Calculated density, volume per atom and band gap: crystals that contain oxygen

The table below collects the density, volume per atom and band gap for 14 crystals that contain oxygen, computed with r2SCAN in VASP. One column doesn't come from the calculations at all. The mean atomic mass follows directly from each formula.

| crystal | structure | density (g/cm³) | volume per atom (Å³) | band gap (eV) | mean atomic mass (u) |
|---|---|---|---|---|---|
| TiNbV2O8 | Pm | 4.8 | 10.7 | 0.000 | 30.89 |
| Sr2TaBiO6 | P4/mmm | 7.2 | 15.3 | 0.000 | 66.12 |
| Cd3HgO4 | Pm-3m | 9.2 | 13.5 | 0.000 | 75.23 |
| CaGeCO | P3m1 | 3.4 | 17.2 | 0.000 | 35.18 |
| RbScTa2O6 | I-42m | 7.9 | 12.4 | 0.000 | 58.83 |
| Cu2O | Pn-3m | 6.2 | 12.9 | 0.770 | 47.70 |
| SrPt2PbO6 | P-6m2 | 9.1 | 14.2 | 1.301 | 78.10 |
| ZnPtO3 | Cmcm | 9.9 | 10.3 | 1.515 | 61.69 |
| Li7VO6 | R3 | 2.7 | 8.5 | 2.152 | 13.97 |
| Na2TeO3 | Pma2 | 3.9 | 15.9 | 2.937 | 36.93 |
| Mg5Zn2O7 | Immm | 4.6 | 9.4 | 3.299 | 26.02 |
| CaMg2WO6 | P2_1/c | 5.3 | 11.5 | 3.420 | 36.85 |
| ZrSiO4 | P4/nbm | 5.2 | 9.8 | 3.830 | 30.55 |
| Mg3ZnO4 | R-3m | 4.5 | 9.4 | 4.115 | 25.29 |

Of all the crystals here, CaGeCO gives the largest volume per atom, 17.2 Å³, and Li7VO6 the smallest volume per atom, 8.5 Å³. Broadly, crystals with a larger volume per atom also have a higher mean atomic mass, though not every pair follows this. One exception is CaGeCO against ZnPtO3: CaGeCO has the larger volume per atom (17.2 Å³ against 10.3 Å³), yet its mean atomic mass is lower, 35.18 u against 61.69 u. Averaging the volume per atom over the 3 crystals that contain zinc gives 9.7 Å³. Over the others it gives 12.9 Å³.